# Crystals that contain oxygen and their calculated band gap, volume per atom and net spin moment per atom

The following table summarizes the band gap, volume per atom and net spin moment per atom of 6 crystals that contain oxygen, as calculated with VASP at the AM05+U level. The values of the mean atomic mass follow from the formula of each crystal and are not computed quantities.

| crystal | structure | band gap (eV) | mean atomic mass (u) | volume per atom (Å³) | net moment per atom (μB) |
|---|---|---|---|---|---|
| Fe3O4 | Fd-3m | 0.000 | 33.08 | 10.406 | 0.564 |
| Sr2MnSnO6 | P-3m1 | 2.119 | 44.49 | 14.204 | 0.300 |
| Sr3NiO4 | Pm-3m | 0.758 | 48.19 | 15.376 | 0.250 |
| BaSrMnSnO6 | P3m1 | 2.093 | 49.46 | 14.868 | 0.300 |
| Ba2MnSnO6 | P-3m1 | 2.101 | 54.43 | 15.438 | 0.300 |
| Gd2O3 | P-4m2 | 1.452 | 72.50 | 16.207 | 2.800 |

- When the net spin moment per atom is compared with the mean atomic mass, no clear pattern emerges.
- The smallest net spin moment per atom is obtained for Sr3NiO4, with 0.250 μB, and the largest for Gd2O3, with 2.800 μB.
- For the 3 crystals that contain strontium, the net spin moment per atom averages 0.283 μB, against 1.221 μB for all other entries.